For 12 crystals that contain tin, the band gaps given below were calculated with PBE0 in VASP 6.6.1. The calculations rest on structures relaxed earlier with PBE+D3(BJ). Unlike the other columns, the mean atomic mass comes from the formula, not from the calculations.

```
crystal,structure,band gap (eV),mean atomic mass (u)
TiSnF8,Cmmm,6.57,31.9
SnF4,P2/c,6.32,38.9
ZrSnCl8,P2,4.40,49.4
SnCl4,P2/c,4.39,52.1
Sn2CO2,I-4m2,1.91,56.3
SnS2,CdI2 type,2.82,60.9
TiSn2Se3S3,P3m1,1.62,68.7
PtSnS4,P2/m,2.04,73.7
PtSnS4,P-3m1,1.96,73.7
HfSnSe3S,P3m1,1.87,94.4
HfSn3Se8,P-3m1,1.27,97.2
SnI4,P2/c,1.65,125.3
```

TiSnF8 has the largest band gap in the table, at 6.57 eV, and HfSn3Se8 the smallest, at 1.27 eV. The mean atomic mass broadly decreases as the band gap increases across the table.

The trend does not hold for PtSnS4 (P2/m) relative to Sn2CO2. The band gap is larger for PtSnS4 (P2/m) (2.04 eV) than for Sn2CO2 (1.91 eV), while the mean atomic mass is higher for PtSnS4 (P2/m) (73.7 u) than for Sn2CO2 (56.3 u). Although the band gap is almost equal for the two crystals (1.62 eV for TiSn2Se3S3, 1.65 eV for SnI4), they differ clearly in mean atomic mass (68.7 u against 125.3 u).